For 13 films with (100) faces that contain sulfur, the ionisation energy, band gap and electron affinity were calculated with HSE06@PBE using GPAW. The results are collected in the following table. Structural relaxation had been performed separately, with PBEsol, before the values reported here were computed.

\begin{tabular}{lrrrrr}
\hline
crystal & crystal structure & film & ionisation energy (eV) & band gap (eV) & electron affinity (eV) \\
\hline
Pb3TeSeS(100) & I4mm & 8.7 Å & 4.91 & 1.2 & 3.75 \\
In2TeS(100) & Pmn2\_1 & 8.4 Å & 5.70 & 1.4 & 4.28 \\
Pb6SeS5(100) & C2/m & 12.6 Å & 4.80 & 1.4 & 3.36 \\
In2SeS(100) & Pmn2\_1 & 8.1 Å & 5.79 & 1.5 & 4.25 \\
BaSeS3(100) & P2\_1/m & 21.7 Å & 5.27 & 1.9 & 3.39 \\
Ag2GeS3(100) & Cmc2\_1 & 17.5 Å & 6.32 & 1.9 & 4.41 \\
Cd2PbS3(100) & Imm2 & 6.3 Å & 5.58 & 2.3 & 3.29 \\
Rb2S3(100) & Cmc2\_1 & 14.7 Å & 5.19 & 2.4 & 2.76 \\
Ba2ZrS4(100) & I4/mmm & 4.9 Å & 5.41 & 2.9 & 2.51 \\
Zn2CdSeS2(100) & Imm2 & 5.9 Å & 6.46 & 2.9 & 3.54 \\
RbLiS(100) & P4/nmm & 10.9 Å & 4.62 & 3.2 & 1.43 \\
Zn3Se2S(100) & Cmc2\_1 & 5.9 Å & 6.81 & 3.6 & 3.25 \\
Na2LiH3S3(100) & – & 11 Å, Li at the surface & 6.50 & 4.2 & 2.28 \\
\hline
\end{tabular}

Crystals with a larger electron affinity tend to have a smaller band gap, although the relation is not strict. The trend does not hold for all pairs. The electron affinity of Ag2GeS3(100) is larger than that of Pb3TeSeS(100) (4.41 eV against 3.75 eV), but its band gap is larger (1.9 eV against 1.2 eV). Another case of this kind concerns Zn2CdSeS2(100) and Cd2PbS3(100). The electron affinity of Zn2CdSeS2(100), at 3.54 eV, is larger than the 3.29 eV found for Cd2PbS3(100). Nevertheless, its band gap is larger, with 2.9 eV compared with 2.3 eV.